## Crystals of space group P3m1: minimum direct gap and formation energy

The table lists the minimum direct gap and formation energy of 15 crystals of space group P3m1, calculated with LDA in GPAW.

```
crystal     minimum direct gap (eV)  formation energy (eV/atom)
Si5GeC6                         3.1                       -0.14
Zn2BeS3                         2.8                       -0.97
Al2SeS                          2.3                       -0.81
MgCdS2                          1.9                       -1.11
MgSiN2                          1.8                       -1.12
TiSi7C8                         1.4                       -0.20
Al2GaAs2P                       1.4                       -0.46
Mo2Se3S                         1.3                       -0.82
MgZn3O4                         1.2                       -2.01
MgCd2Te3                        1.1                       -0.52
ZrSi7C8                         1.0                       -0.16
ZrSi5C6                         0.7                       -0.12
ZnCdSe2                         0.6                       -0.58
MgZn3Cd2O6                      0.2                       -1.70
CdHgS2                          0.2                       -0.48
```

In the table, ZrSi5C6 has the highest formation energy, at -0.12 eV/atom, and MgZn3O4 has the lowest formation energy, at -2.01 eV/atom. No clear connection between the minimum direct gap and the formation energy can be seen here.